### Effective hole mass, effective electron mass and minimum direct gap in a set of crystals of space group P6_3mc

Here I report calculated effective hole mass, effective electron mass and minimum direct gap for 6 crystals of space group P6_3mc. All values come from PBE+D3(BJ) calculations carried out in CP2K. For the crystal structures, I relied on a prior relaxation performed with PBE.

| crystal | hole mass (mₑ) | electron mass (mₑ) | minimum direct gap (eV) |
|---|---|---|---|
| Li6MgO4 | 1.484 | 0.573 | 4.232 |
| CdS | 0.306 | 0.120 | 1.073 |
| K6HgTe4 | 0.763 | 0.279 | 1.308 |
| K6ZnTe4 | 0.774 | 0.264 | 1.588 |
| ZnS | 0.392 | 0.168 | 2.005 |
| K6MgTe4 | 0.837 | 0.267 | 1.923 |

As a rule, though not without exceptions, the crystals with a larger effective hole mass are also those whose minimum direct gap is larger. Compare K6ZnTe4 and ZnS. The effective hole mass of K6ZnTe4 is larger (0.774 mₑ against 0.392 mₑ), but its minimum direct gap is smaller (1.588 eV against 2.005 eV), contrary to the tendency. Li6MgO4 shows the largest minimum direct gap in the table, 4.232 eV, while CdS shows the smallest, 1.073 eV.